**Calculated elastic constant C11, transverse speed of sound and bulk modulus for crystals that contain cadmium**

The table lists elastic constant C11, transverse speed of sound and bulk modulus for 10 crystals that contain cadmium. All values were calculated with PET-MAD-S 1.6 in UPET 0.3.1.

```
crystal              C11 (GPa)  transverse speed of sound (km/s)  bulk modulus (GPa)
Cs2CdPbI6 (Fm-3m)        32.71                              1.25               18.05
Cd2HgTe3 (P3m1)          54.47                              1.17               37.64
ZnCdTe2 (R3m)            68.50                              1.80               41.87
CdSiSb2 (P3m1)           61.89                              1.66               44.14
Zn6CdTe4Se3 (R3m)        85.42                              2.08               49.82
CdSnTeSe (P4/mmm)        94.55                              1.98               50.59
Cd2HgSeS2 (I-4m2)        78.58                              1.53               53.64
CdHgS2 (P3m1)            77.88                              1.50               57.42
Cd2PbSe3 (P-3m1)         92.34                              1.90               59.34
Cd2C (antifluorite)     198.46                              2.21               96.59
```

- The trend is positive. A higher transverse speed of sound usually comes with a higher elastic constant C11.
- Compare ZnCdTe2 with Cd2HgSeS2. The transverse speed of sound of ZnCdTe2 is higher, at 1.80 km/s against 1.53 km/s. The elastic constant C11 of ZnCdTe2 is lower, at 68.50 GPa against 78.58 GPa. This breaks the trend.
- For transverse speed of sound, Cd2C leads with 2.21 km/s. Cd2HgTe3 comes last with 1.17 km/s.
- Mean transverse speed of sound: 1.40 km/s for the 3 crystals that contain mercury, 1.84 km/s for all others.